## Table of density of states near the Fermi level, formation energy and volume per atom for crystals that contain gallium

Consider 8 crystals that contain gallium. For each of them, density of states near the Fermi level, formation energy and volume per atom were calculated with PBEsol, using VASP 6.6.1, and the results are collected in the table.

| crystal | structure | DOS within 0.2 eV of the Fermi level (states/eV per atom) | formation energy (eV/atom) | volume per atom (Å³) |
|---|---|---|---|---|
| GaInBSb3 | P3m1 | 0.12 | 0.2695 | 26.8 |
| GaSi | rock salt | 0.42 | 0.2534 | 17.3 |
| Ga3InBSb5 | R3m | 0.07 | 0.1147 | 27.5 |
| Ta6GaPb | Pm-3 | 1.34 | 0.0966 | 17.9 |
| AlGaAsP3 | P3m1 | 0.20 | -0.1039 | 21.7 |
| Mn2GaInNi4 | R-3m | 0.66 | -0.1819 | 12.4 |
| SrAlGa | P-6m2 | 0.54 | -0.3742 | 26.0 |
| Ti3GaN4 | P3m1 | 0.60 | -1.2117 | 11.8 |

If the rows are compared pairwise, the one with the larger volume per atom usually has the lower density of states near the Fermi level. Ta6GaPb runs against this trend. Its volume per atom is larger than that of Ti3GaN4 (17.9 Å³ against 11.8 Å³), yet its density of states near the Fermi level is higher (1.34 states/eV per atom against 0.60 states/eV per atom).